**Films that contain nickel and their calculated work function and density of states near the Fermi level**

For each of 13 films that contain nickel, the workflow calculated the work function and density of states near the Fermi level with PBEsol, using VASP 6.6.1. The results are collected in the following table. These calculations start from structures relaxed in a preceding step with PBE.

```
crystal          crystal structure    film  work function (eV)  DOS within 0.2 eV of the Fermi level (states/eV per atom)
YNi(001)                      Pnma  11.0 Å                3.19                                                      0.668
ZrHfNiP(010)                P2_1/m   7.2 Å                3.71                                                      0.857
LaNi2P2(100)                I4/mmm   8.0 Å                3.96                                                      0.736
LaNiSnH2(11-20)           P6_3/mmc   8.9 Å                3.98                                                      0.547
NiBi2(001)                    C2/m  16.4 Å                4.06                                                      0.538
In3NiAg(11-20)                P3m1   7.0 Å                4.28                                                      0.482
CoNiGe2(010)                Pmc2_1  17.8 Å                4.49                                                      0.399
NiGe(010)                     Pmmn  10.1 Å                4.66                                                      0.412
Ni2AsI(11-20)                P-6m2   7.5 Å                4.69                                                      0.636
NiSi2(110)                fluorite  17.3 Å                4.73                                                      0.306
VNiPt(010)                    Imm2   3.7 Å                4.75                                                      2.188
NiCuRu(110)                   I4mm   9.1 Å                4.82                                                      1.469
Co3NiSi4(100)                 P2_1   8.9 Å                4.86                                                      0.769
```

The values for density of states near the Fermi level and work function appear unrelated in this table. The largest work function in this set belongs to Co3NiSi4(100) (4.86 eV), and the smallest work function belongs to YNi(001) (3.19 eV).